Here are 7 crystals that contain silicon with their density and volume per atom. The values were calculated with GFN1-xTB, using tblite 0.8.0. Only the mean atomic mass is not a calculated value here. It is taken from the formula of each crystal.

| crystal | structure | density (g/cm³) | volume per atom (Å³) | mean atomic mass (u) |
|---|---|---|---|---|
| SiGe5Sn2 | Ama2 | 5.078 | 25.697 | 78.6 |
| Si3Sn2 | Imm2 | 4.155 | 25.709 | 64.3 |
| Si4Ge4PbC | R3m | 4.768 | 21.664 | 62.2 |
| Si4Ge3SnC2 | Imm2 | 4.364 | 17.998 | 47.3 |
| Si3GeSnC3 | Cm | 4.453 | 14.526 | 39.0 |
| LiHgSi12 | P6/mmm | 2.039 | 31.682 | 38.9 |
| Ti3SiC4 | P-43m | 3.931 | 11.603 | 27.5 |

The mean atomic mass and the density mostly move together in this table, with a higher mean atomic mass usually meaning a higher density. An example that does not fit is Si3Sn2, whose mean atomic mass of 64.3 u is higher than the 39.0 u of Si3GeSnC3, while its density, at 4.155 g/cm³, is lower than the 4.453 g/cm³ of Si3GeSnC3. Although the atoms of Si3Sn2 are heavier than those of Si3GeSnC3, Si3Sn2 is less dense. Each atom takes up more room, 25.709 Å³ against 14.526 Å³, and because density is mean atomic mass divided by volume per atom, that difference outweighs the larger mass. SiGe5Sn2 has the highest density in the table, at 5.078 g/cm³. The lowest density belongs to LiHgSi12, at 2.039 g/cm³.